# Maximum atomic spin moment and formation energy for crystals that contain platinum

The maximum atomic spin moment and formation energy below were calculated for 10 crystals that contain platinum with PBEsol, using GPAW.

```
crystal,structure,max. spin moment of an atom (μB),formation energy (eV/atom)
MnPd6Pt,P4/mmm,3.70,-0.086
Mn2FeNi12Pt,Pmmm,3.08,-0.061
Fe3Pd4Pt,Pmmm,3.05,-0.062
FeCoPt2,P4/mmm,2.92,-0.102
Fe3Co2Ni6Pt,Pm,2.70,-0.046
Fe2CoPt,P4/mmm,2.56,-0.045
Co2NiPt12,I4/m,1.97,-0.026
Ni2PdPt,Pmmm,0.77,-0.026
Co5Pt3SiGe3,P3m1,0.65,-0.272
Al3CoNiPt,Amm2,0.58,-0.708
```

Of all entries, MnPd6Pt has the largest maximum atomic spin moment (3.70 μB) and Al3CoNiPt the smallest (0.58 μB). Formation energy and maximum atomic spin moment are not clearly related in these data. The 5 crystals that contain iron have a mean maximum atomic spin moment of 2.86 μB. The others average 1.53 μB.